**Volume per atom, effective hole mass, density and band gap of crystals of space group C2**

Here are 6 crystals of space group C2. We calculated their volume per atom, effective hole mass, density and band gap with PW91, using SIESTA 5.4.2.

```
crystal     volume per atom (Å³)  hole mass (mₑ)  density (g/cm³)  band gap (eV)
Si2GeCO8                  11.759           2.422             3.16          4.144
Y2TaNbO8                  12.536           1.786             6.40          3.524
ScInSi2O7                 12.109           2.362             4.09          3.369
Si3SnO8                   14.690           3.177             3.12          3.091
Si2GeSnO8                 14.867           3.158             3.50          2.975
ZnIn4CdSe8                28.867           0.650             5.21          0.800
```

- Put the effective hole mass next to the density. Mostly, when one goes up, the other goes down.
- The trend isn't perfect. Compare Y2TaNbO8 with ZnIn4CdSe8. Effective hole mass: 1.786 mₑ and 0.650 mₑ. Density: 6.40 g/cm³ and 5.21 g/cm³. So Y2TaNbO8 has the larger effective hole mass, but its density is higher.
- For the effective hole mass, the two ends are Si3SnO8 at 3.177 mₑ and ZnIn4CdSe8 at 0.650 mₑ.